Results for crystals of three elements: density and mean nearest-neighbour distance

The table lists the density and mean nearest-neighbour distance of 10 crystals of three elements, calculated with optB88-vdW in VASP 6.6.1. The mean atomic mass is not a calculated result. It follows from the chemical formula.

\begin{tabular}{lrrrr}
\hline
crystal & structure & mean atomic mass (u) & density (g/cm³) & mean nearest-neighbour distance (Å) \\
\hline
InAuSe2 & P3m1 & 117.4 & 6.7 & 2.6172 \\
Y3TlC & Pm-3m & 96.6 & 6.8 & 2.6524 \\
In3Ni2Ag & Cmmm & 95.0 & 8.2 & 2.6827 \\
CdHgO2 & P4/mmm & 86.2 & 10.1 & 2.4155 \\
ZrSeS & P3m1 & 67.4 & 4.6 & 2.6179 \\
Y6Al2O & Fm-3m & 67.0 & 4.6 & 2.5838 \\
NbNiSi & half-Heusler & 59.9 & 6.5 & 2.4564 \\
CrAlMo & I4mm & 58.3 & 6.8 & 2.5658 \\
SrZnO2 & Cmcm & 46.2 & 5.5 & 2.1376 \\
KMgF3 & cubic perovskite & 24.1 & 3.1 & 2.1640 \\
\hline
\end{tabular}

The extremes of mean nearest-neighbour distance are 2.6827 Å for In3Ni2Ag and 2.1376 Å for SrZnO2. Sorting by mean atomic mass shows a tendency: a higher mean atomic mass is usually paired with a larger mean nearest-neighbour distance. One exception is InAuSe2 against In3Ni2Ag: InAuSe2 has the higher mean atomic mass (117.4 u against 95.0 u), yet its mean nearest-neighbour distance is smaller (2.6172 Å against 2.6827 Å).